Listed here are 7 crystals that contain tungsten with their Fermi velocities. The values come from calculations with AM05, run in Elk. Relaxed structures served as input, obtained beforehand with PBE. Being fixed by the formula, the mean atomic mass is listed for reference and was not calculated.

```
crystal  structure  mean Fermi velocity (×10⁵ m/s)  mean atomic mass (u)
WMo           Cmmm                           7.561                 139.9
WMoN2        P-3m1                           7.279                  77.0
WMo         P2_1/m                           7.139                 139.9
WP         WC type                           6.613                 107.4
WMo      CsCl type                           6.243                 139.9
TaWN2         Pmm2                           4.974                  98.2
WMoSb2       P-6m2                           4.893                 130.8
```

Across these crystals, mean atomic masses and Fermi velocities vary without evident connection. Between WMoSb2, at 4.893 ×10⁵ m/s, and WMo (Cmmm), at 7.561 ×10⁵ m/s, lie all other Fermi velocities of the table.